The table below lists 9 point defects in crystals that contain nitrogen together with their density of states near the Fermi level, change in volume per atom and distance to the site's neighbours, all of which were calculated with PBEsol in GPAW 26.7.0.

```
crystal,crystal structure,defect,DOS within 0.4 eV of the Fermi level (states/eV per atom),change in volume (%),mean distance to neighbours (Å)
HfTi3C2N2,P4/mmm,"Sn-doped, cell of 32 atoms",0.3,1.9,2.242
HfN,rock salt,"S-doped, cell of 32 atoms",0.3,3.0,2.437
MoN,P6_3/mmc,25% Mn,0.5,-3.6,2.079
ZrN,Cmcm,"25% C, −1.5% biaxial strain in the (11-20) plane",0.3,1.2,2.266
YSc2N3,Fmmm,"25% Zr, −2.25% biaxial strain in the (110) plane",0.1,-0.1,2.263
Mn3AlN,Pm-3m,25% C,0.8,0.6,1.885
Ta2NbN3,P3,25% Sb,0.3,7.2,2.349
HfTiCN,P4/mmm,"25% V, −1% biaxial strain in the (001) plane",0.3,-0.4,2.185
TiNbN2,I4_1/amd,25% S,0.5,20.5,2.486
```

The change in volume per atom ranges from -3.6 % for MoN with 25% Mn up to 20.5 % for TiNbN2 with 25% S, so these two crystals mark the smallest and the largest change in volume per atom in the table. If we order the crystals by distance to the site's neighbours, we see that those with a larger distance to the site's neighbours mostly also have a larger change in volume per atom, though not in every case. HfTiCN with 25% V and Mn3AlN with 25% C run against this tendency. HfTiCN with 25% V has the larger distance to the site's neighbours (2.185 Å against 1.885 Å), while its change in volume per atom of -0.4 % is smaller than the 0.6 % of Mn3AlN with 25% C.